# Maximum atomic spin moment and change in volume per atom of point defects in crystals that contain vanadium

The table below lists the maximum atomic spin moment and change in volume per atom of 8 point defects in crystals that contain vanadium, all calculated with r2SCAN in the unnamed code.

| crystal | crystal structure | defect | max. spin moment of an atom (μB) | change in volume (%) |
|---|---|---|---|---|
| LuVO4 | I4_1/a | Sn-doped, cell of 24 atoms | 0.1 | 2.7 |
| V2O3 | R-3c | 25% Mn | 4.0 | 0.9 |
| Na3VO4 | I-42m | Sn-doped, +2.4% biaxial strain in the (001) plane, cell of 32 atoms | 0.2 | 3.0 |
| LiVMnO4 | Cmcm | 12.5% N | 3.6 | −3.1 |
| VCrO3 | R3c | Cd-doped, cell of 40 atoms | 2.3 | 1.7 |
| VWN2 | Imm2 | Mn-doped, cell of 32 atoms | 3.5 | 0.6 |
| LaVO4 | P2_1/c | Sn-doped, cell of 24 atoms | 0.7 | 3.0 |
| Mg2VO4 | spinel | 6.25% Cl | 1.5 | 4.7 |

Mg2VO4 with 6.25% Cl stands out with the largest change in volume per atom, 4.7 %, whereas the smallest value, −3.1 %, is found for LiVMnO4 with 12.5% N. The change in volume per atom and the maximum atomic spin moment broadly move in opposite directions: a larger change in volume per atom usually comes with a smaller maximum atomic spin moment. A counterexample is Mg2VO4 with 6.25% Cl, whose change in volume per atom (4.7 %) is larger than that of Sn-doped LuVO4 (2.7 %) but whose maximum atomic spin moment (1.5 μB) is larger than the value for Sn-doped LuVO4 (0.1 μB).